## Point defects in crystals that contain silicon: gap between filled and empty levels, maximum atomic spin moment and change in volume per atom

Here are 9 point defects in crystals that contain silicon, and for each one we've got the gap between filled and empty levels, maximum atomic spin moment and change in volume per atom, computed with r2SCAN using the unnamed plane-wave code.

<table>
<tr><th>crystal</th><th>crystal structure</th><th>defect</th><th>gap between filled and empty levels (eV)</th><th>max. spin moment of an atom (μB)</th><th>change in volume (%)</th></tr>
<tr><td>SiGe3O8</td><td>C2</td><td>8.33% Bi</td><td>0.85</td><td>0.244</td><td>2.997</td></tr>
<tr><td>Hf2SiGeO8</td><td>I-4m2</td><td>Ta-doped, cell of 48 atoms</td><td>0.26</td><td>0.250</td><td>1.519</td></tr>
<tr><td>SiGeSnN4</td><td>P2_1/m</td><td>16.7% B</td><td>0.25</td><td>0.418</td><td>-2.510</td></tr>
<tr><td>SiC</td><td>R3m</td><td>3.12% Li</td><td>0.04</td><td>0.432</td><td>0.759</td></tr>
<tr><td>SiO2</td><td>C2</td><td>Al-doped, cell of 24 atoms</td><td>0.03</td><td>0.159</td><td>2.543</td></tr>
<tr><td>Si3Ge2SnN8</td><td>Pm</td><td>Al-doped, cell of 28 atoms</td><td>0.00</td><td>0.230</td><td>1.966</td></tr>
<tr><td>SiGe</td><td>zinc blende</td><td>Na-doped, cell of 54 atoms</td><td>0.00</td><td>0.154</td><td>0.898</td></tr>
<tr><td>TiSiC2</td><td>R3m</td><td>As-doped, cell of 48 atoms</td><td>0.00</td><td>0.102</td><td>2.489</td></tr>
<tr><td>Si5GeN8</td><td>I-4</td><td>10% In</td><td>0.00</td><td>0.085</td><td>4.552</td></tr>
</table>

In most cases, a crystal with a larger gap between filled and empty levels also has a larger maximum atomic spin moment. One exception is SiGe3O8 with 8.33% Bi against SiC with 3.12% Li: SiGe3O8 with 8.33% Bi has the larger gap between filled and empty levels (0.85 eV versus 0.04 eV), but its maximum atomic spin moment is smaller, 0.244 μB versus 0.432 μB.